## Calculated values: formation energy and band gap of crystals that contain tellurium

For 12 crystals that contain tellurium I calculated formation energy and band gap with r2SCAN. The runs were done in GPAW, and the results are in the table.

| crystal | structure | formation energy (eV/atom) | band gap (eV) |
|---|---|---|---|
| Cd2Pb3TeSe4 | Cm | -0.597 | 0.58 |
| Mg3TeSeS | P3m1 | -1.362 | 2.15 |
| Cd8Te6SeS | Pmm2 | -0.605 | 0.95 |
| K2Cu2TeSe | P4mm | -0.672 | 0.94 |
| GaInCdTe4 | P222 | -0.481 | 1.01 |
| ZnBeCd3Te4Se | C222 | -0.557 | 1.40 |
| Ba2GeTeSe2S | Pm | -1.520 | 1.56 |
| CdHgTeS | P3m1 | -0.436 | 0.00 |
| Ag2Te | Cmce | -0.051 | 0.00 |
| ZnCuTeS | R3m | -0.365 | 0.00 |
| BaCu4Pb3Te8 | I4mm | -0.412 | 0.00 |
| Cu3BiTe4 | C2/m | -0.018 | 0.00 |

Of all entries, Cu3BiTe4 has the highest formation energy, at -0.018 eV/atom. Ba2GeTeSe2S has the lowest, at -1.520 eV/atom. As formation energy goes up, band gap mostly goes down: entries with a higher formation energy usually show a smaller band gap. ZnBeCd3Te4Se and K2Cu2TeSe do not fit the tendency. The formation energy of ZnBeCd3Te4Se is higher (-0.557 eV/atom against -0.672 eV/atom), while its band gap is larger (1.40 eV against 0.94 eV). Another case of this kind concerns GaInCdTe4 and Cd2Pb3TeSe4. Of the two, GaInCdTe4 has the higher formation energy, -0.481 eV/atom as opposed to -0.597 eV/atom, whereas its band gap is larger: 1.01 eV against 0.58 eV for Cd2Pb3TeSe4. 6 of the crystals contain selenium. Their mean formation energy is -0.886 eV/atom, compared with -0.294 eV/atom for the rest.